Density of states near the Fermi level, change in volume per atom and distance to the site's neighbours of point defects in crystals that contain hafnium

This table gives density of states near the Fermi level, change in volume per atom and distance to the site's neighbours for 14 point defects in crystals that contain hafnium. Calculations done in the unnamed plane-wave code at the r2SCAN level.

| crystal | crystal structure | defect | DOS within 0.4 eV of the Fermi level (states/eV per atom) | change in volume (%) | mean distance to neighbours (Å) |
|---|---|---|---|---|---|
| HfTi7Si8 | Pm | 12.5% Al | 0.40 | 1.66 | 2.642 |
| Hf8C5 | R-3m | N-doped, cell of 26 atoms | 0.35 | −0.82 | 2.298 |
| ZrHf2TiN4 | C2/m | S-doped, cell of 32 atoms | 0.37 | 3.14 | 2.449 |
| HfTiIr2Si4 | Pm | 12.5% Zn, +2% biaxial strain in the (001) plane | 0.44 | 0.36 | 2.645 |
| Zr2HfTiSi4 | Pm | 12.5% Ta | 0.31 | −1.12 | 2.714 |
| HfSi2 | Cmcm | Sc-doped, cell of 30 atoms | 0.21 | 0.32 | 2.783 |
| HfNbCN | R3m | Zr-doped, cell of 28 atoms | 0.29 | 1.07 | 2.279 |
| Hf5Si3 | P6_3/mcm | 5% Zr | 0.45 | 0.26 | 3.188 |
| Hf4Ti3N7 | R-3m | 14.3% P | 0.37 | 7.31 | 2.543 |
| ZrHfCN | R3m | 6.25% Pb | 0.17 | 1.12 | 2.467 |
| Hf2Ti3CN4 | R-3m | 25% B | 0.34 | 3.77 | 2.290 |
| YZrHf2 | Pmm2 | 25% W | 1.09 | −4.20 | 3.188 |
| Zr3HfTiN5 | R3m | Nb-doped, cell of 40 atoms | 0.34 | −0.41 | 2.267 |
| Zr4Hf | P-6m2 | 25% Y | 0.97 | 1.73 | 3.319 |

For change in volume per atom, Hf4Ti3N7 with 14.3% P is at the top with 7.31 % and YZrHf2 with 25% W at the bottom with −4.20 %. Checked change in volume per atom against distance to the site's neighbours. No clear relation in this set.